# Minimum direct gaps for crystals of space group P-43m

We calculated the minimum direct gaps for 8 crystals of space group P-43m with rSCAN in GPAW, and the results are listed below. Keep in mind that the structures were first relaxed with PBE, and only then were the values calculated with another method. One column is different from the rest: the mean atomic mass follows from the formula and is not a calculated result.

| crystal | mean atomic mass (u) | minimum direct gap (eV) |
|---|---|---|
| B4SbP3 | 32 | 1.12 |
| Si7Ge | 34 | 0.60 |
| K4SnS4 | 45 | 2.26 |
| B4SbAs3 | 49 | 1.35 |
| Hf3GeO8 | 61 | 4.84 |
| Hf3SnO8 | 65 | 4.51 |
| Rb4SnS4 | 65 | 2.32 |
| Cs4SnS4 | 87 | 2.58 |

Of all the crystals in the table, Hf3GeO8 has the largest minimum direct gap, 4.84 eV, and Si7Ge has the smallest, 0.60 eV. As a general tendency, the mean atomic mass is higher where the minimum direct gap is larger. Hf3GeO8 and Cs4SnS4 go against this. With 4.84 eV, Hf3GeO8 has the larger minimum direct gap (for Cs4SnS4 it is 2.58 eV), but the mean atomic mass of Hf3GeO8, 61 u, is lower than that of Cs4SnS4, 87 u. For K4SnS4 2.26 eV, Rb4SnS4 2.32 eV, Cs4SnS4 2.58 eV, where one element moves down its group and the rest stays the same, the minimum direct gap grows from each crystal to the next.